Calculations with PBEsol in VASP gave the volumes per atom of 9 crystals with the spinel structure. The table below shows the results. The mean atomic mass is not a calculated result. It follows from the chemical formula.

| crystal | volume per atom (Å³) | mean atomic mass (u) |
|---|---|---|
| Sc2ZnSe4 | 23.18 | 67.3 |
| Ga2CoO4 | 10.34 | 37.5 |
| ZnAl2Se4 | 21.01 | 62.2 |
| Mn2FeO4 | 10.33 | 32.8 |
| CoNi2S4 | 14.10 | 43.5 |
| Sc2ZnS4 | 20.10 | 40.5 |
| Lu2HgS4 | 23.62 | 97.0 |
| MgCr2O4 | 10.32 | 27.5 |
| ZnGa2S4 | 18.35 | 47.6 |

The smallest volume per atom is found for MgCr2O4, with 10.32 Å³. The largest is found for Lu2HgS4, with 23.62 Å³. The table shows a tendency. The larger the volume per atom, the higher the mean atomic mass, in most cases.

Sc2ZnS4 goes against this tendency when set beside CoNi2S4. Its volume per atom is larger (20.10 Å³ against 14.10 Å³). Its mean atomic mass is lower (40.5 u against 43.5 u). The 3 crystals that contain oxygen have a mean volume per atom of 10.33 Å³. The others have a mean of 20.06 Å³.